The following table reports calculated bulk modulus, Young's modulus and effective hole mass for 10 crystals that contain gallium, obtained with PBEsol in VASP.

| crystal | structure | bulk modulus (GPa) | Young's modulus (GPa) | hole mass (mₑ) |
|---|---|---|---|---|
| Ga3InN4 | P-43m | 171 | 224.3 | 0.278 |
| AlGa2P2N | Imm2 | 107 | 151.6 | 0.211 |
| GaAlAs2 | Pmc2_1 | 71 | 101.0 | 0.184 |
| Al3GaInAs5 | Cm | 68 | 94.0 | 0.346 |
| Al4Ga2Sb3P3 | Pm | 66 | 92.3 | 0.191 |
| Y2ScGaN4 | P-42m | 132 | 89.7 | 1.353 |
| Al3GaSb3P | Pm | 59 | 80.3 | 0.198 |
| AlGa2Ag3S6 | P31c | 85 | 77.9 | 0.575 |
| NbGaO4 | Pmc2_1 | 27 | 47.1 | 3.685 |
| GaInCdTe4 | I-4 | 29 | 41.6 | 0.174 |

We find no evident connection between the bulk modulus and the effective hole mass for this set of crystals.